# Crystals of four elements: calculated volume per atom, formation energy, maximum zone-centre phonon frequency without LO shift and minimum optical phonon frequency

This table collects our r2SCAN results for the volume per atom, formation energy, maximum zone-centre phonon frequency without LO shift and minimum optical phonon frequency of 17 crystals of four elements. We run all calculations in VASP 6.6.1.

```json
[
  {"crystal": "InBSbAs", "structure": "R3m", "volume per atom (Å³)": 23.24, "formation energy (eV/atom)": 0.1190, "max. phonon at Γ, no LO shift (cm⁻¹)": 604, "min. optical phonon at Γ (cm⁻¹)": 57},
  {"crystal": "CuAgPdSb", "structure": "F-43m", "volume per atom (Å³)": 16.81, "formation energy (eV/atom)": -0.0282, "max. phonon at Γ, no LO shift (cm⁻¹)": 138, "min. optical phonon at Γ (cm⁻¹)": 95},
  {"crystal": "InBAsP", "structure": "Pmn2_1", "volume per atom (Å³)": 18.95, "formation energy (eV/atom)": -0.0873, "max. phonon at Γ, no LO shift (cm⁻¹)": 680, "min. optical phonon at Γ (cm⁻¹)": 62},
  {"crystal": "AlTlAsP", "structure": "P3m1", "volume per atom (Å³)": 24.98, "formation energy (eV/atom)": -0.2255, "max. phonon at Γ, no LO shift (cm⁻¹)": 371, "min. optical phonon at Γ (cm⁻¹)": 55},
  {"crystal": "In3AuSb2Te2", "structure": "P-4m2", "volume per atom (Å³)": 34.33, "formation energy (eV/atom)": -0.2664, "max. phonon at Γ, no LO shift (cm⁻¹)": 179, "min. optical phonon at Γ (cm⁻¹)": 18},
  {"crystal": "Ga3AsPN", "structure": "Imm2", "volume per atom (Å³)": 17.66, "formation energy (eV/atom)": -0.3092, "max. phonon at Γ, no LO shift (cm⁻¹)": 472, "min. optical phonon at Γ (cm⁻¹)": 84},
  {"crystal": "Al2InBiP2", "structure": "Cm", "volume per atom (Å³)": 25.45, "formation energy (eV/atom)": -0.3571, "max. phonon at Γ, no LO shift (cm⁻¹)": 433, "min. optical phonon at Γ (cm⁻¹)": 58},
  {"crystal": "GaIn3As2P2", "structure": "Pmm2", "volume per atom (Å³)": 25.58, "formation energy (eV/atom)": -0.3853, "max. phonon at Γ, no LO shift (cm⁻¹)": 332, "min. optical phonon at Γ (cm⁻¹)": 55},
  {"crystal": "GaInAsP", "structure": "Pmm2", "volume per atom (Å³)": 24.17, "formation energy (eV/atom)": -0.4025, "max. phonon at Γ, no LO shift (cm⁻¹)": 324, "min. optical phonon at Γ (cm⁻¹)": 70},
  {"crystal": "Al4SbAsP2", "structure": "P-42m", "volume per atom (Å³)": 23.14, "formation energy (eV/atom)": -0.5377, "max. phonon at Γ, no LO shift (cm⁻¹)": 409, "min. optical phonon at Γ (cm⁻¹)": 97},
  {"crystal": "MgHg3Se2S2", "structure": "R3m", "volume per atom (Å³)": 26.97, "formation energy (eV/atom)": -0.5436, "max. phonon at Γ, no LO shift (cm⁻¹)": 297, "min. optical phonon at Γ (cm⁻¹)": 18},
  {"crystal": "SrHfSb2S2", "structure": "P4mm", "volume per atom (Å³)": 24.34, "formation energy (eV/atom)": -1.1483, "max. phonon at Γ, no LO shift (cm⁻¹)": 286, "min. optical phonon at Γ (cm⁻¹)": -107},
  {"crystal": "TiPbSeO2", "structure": "P4/mmm", "volume per atom (Å³)": 16.50, "formation energy (eV/atom)": -1.7971, "max. phonon at Γ, no LO shift (cm⁻¹)": 371, "min. optical phonon at Γ (cm⁻¹)": -373},
  {"crystal": "BaCdSbF", "structure": "P4/nmm", "volume per atom (Å³)": 26.07, "formation energy (eV/atom)": -2.0351, "max. phonon at Γ, no LO shift (cm⁻¹)": 230, "min. optical phonon at Γ (cm⁻¹)": 49},
  {"crystal": "RbAlC2O6", "structure": "R-3", "volume per atom (Å³)": 12.18, "formation energy (eV/atom)": -2.1183, "max. phonon at Γ, no LO shift (cm⁻¹)": 1454, "min. optical phonon at Γ (cm⁻¹)": 92},
  {"crystal": "SrTi2PbO6", "structure": "P4mm", "volume per atom (Å³)": 12.24, "formation energy (eV/atom)": -3.0353, "max. phonon at Γ, no LO shift (cm⁻¹)": 776, "min. optical phonon at Γ (cm⁻¹)": -68},
  {"crystal": "SrLaAlO4", "structure": "I4mm", "volume per atom (Å³)": 12.67, "formation energy (eV/atom)": -3.5041, "max. phonon at Γ, no LO shift (cm⁻¹)": 666, "min. optical phonon at Γ (cm⁻¹)": 123}
]
```

The maximum zone-centre phonon frequency without LO shift tends to fall as the volume per atom rises: where the volume per atom is larger, the maximum zone-centre phonon frequency without LO shift is mostly lower. Al2InBiP2 and CuAgPdSb go against this tendency. The volume per atom of Al2InBiP2 is larger (25.45 Å³ against 16.81 Å³), yet its maximum zone-centre phonon frequency without LO shift is higher (433 cm⁻¹ against 138 cm⁻¹). The comparison of InBSbAs with TiPbSeO2 gives a further exception. Although InBSbAs has the larger volume per atom, with 23.24 Å³ against 16.50 Å³, its maximum zone-centre phonon frequency without LO shift (604 cm⁻¹) is higher than the value for TiPbSeO2 (371 cm⁻¹). RbAlC2O6 has the highest maximum zone-centre phonon frequency without LO shift in the table, 1454 cm⁻¹, and CuAgPdSb has the lowest maximum zone-centre phonon frequency without LO shift, 138 cm⁻¹. The mean maximum zone-centre phonon frequency without LO shift comes to 817 cm⁻¹ for the 4 crystals that contain oxygen and to 366 cm⁻¹ for the others.

We list imaginary phonon frequencies as negative numbers in the table. Where one appears, the structure is not stable in this form.